## Calculated mean nearest-neighbour distance and minimum optical phonon frequency of crystals that contain indium

The table collects calculated mean nearest-neighbour distance and minimum optical phonon frequency for 10 crystals that contain indium. The method was PBE, and the unnamed program.

| crystal | mean nearest-neighbour distance (Å) | min. optical phonon at Γ (cm⁻¹) |
|---|---|---|
| InAlN2 (R3m) | 1.987 | 140.93 |
| AlInP2 (R3m) | 2.428 | 78.58 |
| InPt5Si (P4/mmm) | 2.570 | 60.58 |
| AlInTe2 (R-3m) | 2.982 | 49.68 |
| LuInCu2O4 (P-3m1) | 1.936 | 33.64 |
| InCd (WC type) | 3.281 | 24.16 |
| Sc3Al2InN6 (P4mm) | 2.095 | -96.64 |
| Ba3Ca3InBiO2 (P-4m2) | 2.759 | -126.43 |
| TiInO3 (cubic perovskite) | 2.120 | -186.08 |
| YGa2InN4 (Cm) | 2.112 | -257.18 |

Looking down the column for minimum optical phonon frequency, we find the highest value for InAlN2 (140.93 cm⁻¹) and the lowest for YGa2InN4 (-257.18 cm⁻¹). The minimum optical phonon frequency and the mean nearest-neighbour distance of these crystals do not appear to be related in any clear way.

Frequencies listed with a minus sign are imaginary frequencies. Where one appears, the structure is not stable in the form given.